Electron affinity, minimum direct gap and ionisation energy in films that contain oxygen

This table gives calculated electron affinity, minimum direct gap and ionisation energy of 11 films that contain oxygen. The calculations were done with LDA in GPAW. The crystal structures had been relaxed with r2SCAN before these calculations.

\begin{tabular}{lrrrrr}
\hline
crystal & crystal structure & film & electron affinity (eV) & minimum direct gap (eV) & ionisation energy (eV) \\
\hline
KClO3(11-20) & R3m & 17.1 Å & 1.3 & 5.213 & 6.47 \\
CsClO4(001) & F-43m & 12.1 Å & 1.8 & 5.439 & 7.27 \\
Bi2O3(100) & P2\_1/c & 10.8 Å & 2.2 & 2.566 & 4.51 \\
Mg5ZnO6(010) & Cmmm & 6.3 Å & 2.4 & 3.393 & 4.76 \\
ZrHfO4(010) & Pmmn & 7.1 Å & 3.0 & 3.392 & 6.33 \\
ZnSn2O3(100) & C2/m & 8.9 Å & 3.2 & 2.084 & 5.14 \\
CuBiSeO(100) & P4/nmm & 3.9 Å & 3.8 & 0.462 & 4.12 \\
MgZnO2(11-20) & P-6m2 & 5.2 Å & 3.9 & 2.251 & 5.25 \\
Ga2O3(0001) & R-3c & 11.2 Å & 4.2 & 2.827 & 7.01 \\
NbBiO4(110) & Cmc2\_1 & 7.6 Å & 4.8 & 2.426 & 7.07 \\
CaRu2O6(11-20) & P-31m & 10.4 Å & 5.4 & 0.273 & 5.63 \\
\hline
\end{tabular}

At 5.439 eV, the minimum direct gap of CsClO4(001) is the largest in the table. At 0.273 eV, that of CaRu2O6(11-20) is the smallest. Crystals with larger minimum direct gaps mostly have smaller electron affinities. The trend does not always hold. Ga2O3(0001) has a larger minimum direct gap than ZnSn2O3(100) (2.827 eV against 2.084 eV), yet its electron affinity is larger: 4.2 eV compared with 3.2 eV. NbBiO4(110) and CuBiSeO(100) also run against the trend. The minimum direct gap of NbBiO4(110) is larger (2.426 eV against 0.462 eV), but the electron affinity of NbBiO4(110), 4.8 eV, is larger than the 3.8 eV found for CuBiSeO(100).